### Calculated band gaps for crystals of space group R-3m

In the following table, 13 crystals of space group R-3m are compared by their band gaps. These values come from calculations with HSE06 in VASP. For the relaxation of the crystal structures, PBEsol was used, a different method from the one behind these values. Unlike the other columns, the mean atomic mass was not calculated in the runs but simply worked out from the formula.

<table>
<tr><th>crystal</th><th>band gap (eV)</th><th>mean atomic mass (u)</th></tr>
<tr><td>LiInO2</td><td>3.938</td><td>38.4</td></tr>
<tr><td>KNaI2</td><td>4.865</td><td>79.0</td></tr>
<tr><td>K4TaInCl12</td><td>2.836</td><td>48.8</td></tr>
<tr><td>SiSn4</td><td>0.000</td><td>100.6</td></tr>
<tr><td>Mg3ZnSn2O8</td><td>3.051</td><td>36.0</td></tr>
<tr><td>YGaN2</td><td>2.632</td><td>46.7</td></tr>
<tr><td>NaCrS2</td><td>2.470</td><td>34.8</td></tr>
<tr><td>LiAlO2</td><td>8.343</td><td>16.5</td></tr>
<tr><td>As</td><td>0.000</td><td>74.9</td></tr>
<tr><td>CaSnS2</td><td>1.778</td><td>55.7</td></tr>
<tr><td>SnPb4Te5</td><td>0.868</td><td>158.6</td></tr>
<tr><td>LiGaO2</td><td>5.827</td><td>27.2</td></tr>
<tr><td>K4BrCl3</td><td>5.914</td><td>42.8</td></tr>
</table>

- For LiAlO2 8.343 eV, LiGaO2 5.827 eV, LiInO2 3.938 eV, where only one element is replaced by the next one down its group, the band gap goes down with each step.
- The band gap and the mean atomic mass tend to move in opposite directions, so a larger band gap usually comes with a lower mean atomic mass.
- KNaI2 and NaCrS2 go against this tendency. KNaI2 has the larger band gap of the two (4.865 eV against 2.470 eV), but its mean atomic mass (79.0 u) is higher than that of NaCrS2 (34.8 u).
- The mean band gap is 6.036 eV for the 3 crystals that contain lithium and 2.441 eV for the others.